Included here are 13 films that contain tin, each with its minimum direct gap and electron affinity. The calculations were carried out in GPAW at the HSE06@PBE level. The calculations use structures previously relaxed with a different method, r2SCAN.

\begin{tabular}{lrrrr}
\hline
crystal & crystal structure & film & minimum direct gap (eV) & electron affinity (eV) \\
\hline
Zn2SnO4(010) & Pbam & 4.9 Å & 3.5 & 4.105 \\
Cs2SnCl6(110) & Fm-3m & 14.6 Å & 4.0 & 4.126 \\
HfSnO4(110) & I4\_1md & 9.6 Å & 4.1 & 4.990 \\
SnS2(001) & Fd-3m & 10.5 Å & 1.8 & 4.783 \\
SiSn(10-10) & wurtzite & 11.0 Å, H-capped & 1.3 & 3.402 \\
SnSiO4(010) & Cmmm & 16.1 Å & 3.5 & 5.055 \\
Si5Sn(010) & Imm2 & 5.9 Å, H-capped & 1.7 & 2.900 \\
GeSnSeS(11-20) & R3m & 8.0 Å & 1.6 & 3.695 \\
YAuSn(110) & half-Heusler & 4.7 Å & 0.7 & 3.179 \\
ZnSnO3(0001) & R-3 & 14.0 Å & 3.6 & 4.538 \\
GeSnO4(001) & I4\_1/a & 10.7 Å & 3.1 & 6.150 \\
Si3Sn(001) & Cmcm & 8.0 Å, H-capped & 1.8 & 3.232 \\
GeSnN2(010) & Ima2 & 11.5 Å & 1.7 & 3.474 \\
\hline
\end{tabular}

On the whole, electron affinity and minimum direct gap rise together: where the electron affinity is larger, the minimum direct gap tends to be larger as well. One counter-example is GeSnO4(001), whose electron affinity of 6.150 eV is larger than the 4.126 eV of Cs2SnCl6(110). Even so, its minimum direct gap is smaller, at 3.1 eV compared with 4.0 eV. SnS2(001) is a further exception: its electron affinity of 4.783 eV is larger than the 4.105 eV of Zn2SnO4(010), yet its minimum direct gap of 1.8 eV is smaller than that of Zn2SnO4(010) (3.5 eV). Splitting the table, the 5 crystals that contain oxygen average 3.6 eV in minimum direct gap, and the remainder 1.8 eV.